### Computed maximum atomic spin moment and maximum gap near the Fermi level for point defects in crystals that contain oxygen

The maximum atomic spin moment and maximum gap near the Fermi level below are computed values. We got them with PBEsol+U in SIESTA 5.4.2, for 11 point defects in crystals that contain oxygen. The geometries here were relaxed with r2SCAN first. These calculations used them as they were.

| crystal | crystal structure | defect | max. spin moment of an atom (μB) | max. gap near the Fermi level (eV) |
|---|---|---|---|---|
| NiCO3 | R-3c | O interstitial, cell of 41 atoms | 1.8 | 2.7 |
| Ga2O3 | C2/m | Fe-doped, cell of 40 atoms | 4.2 | 2.2 |
| Ba2LaTaO6 | R-3 | Zr-doped, cell of 40 atoms | 0.1 | 3.5 |
| La2O3 | P-3m1 | Pb-doped, cell of 45 atoms | 0.2 | 2.9 |
| PbTiO3 | P4mm | Cr-doped, cell of 40 atoms | 2.4 | 1.7 |
| Ba2CuO2F | R-3m | Ni-doped, cell of 42 atoms | 0.9 | 1.8 |
| MnH4Cl2O2 | C2/m | S-doped, cell of 36 atoms | 4.7 | 2.6 |
| TiO2 | P6_422 | 16.7% F | 0.5 | 3.0 |
| SnO2 | P4_2/mnm | Mn-doped, cell of 24 atoms | 3.1 | 0.7 |
| MgZn2O3 | Imm2 | 25% Mn | 4.5 | 0.7 |
| TiSiO4 | F-43m | Nb-doped, cell of 24 atoms | 0.5 | 4.0 |

The maximum atomic spin moment and the maximum gap near the Fermi level mostly pull in opposite directions. The crystals with the larger maximum atomic spin moment tend to have the smaller maximum gap near the Fermi level. But look at S-doped MnH4Cl2O2 and Cr-doped PbTiO3. S-doped MnH4Cl2O2 has the larger maximum atomic spin moment, 4.7 μB against 2.4 μB. Yet its maximum gap near the Fermi level is larger: 2.6 eV against 1.7 eV. Which crystal has the largest maximum atomic spin moment? That's S-doped MnH4Cl2O2, at 4.7 μB. The smallest belongs to Zr-doped Ba2LaTaO6, at 0.1 μB.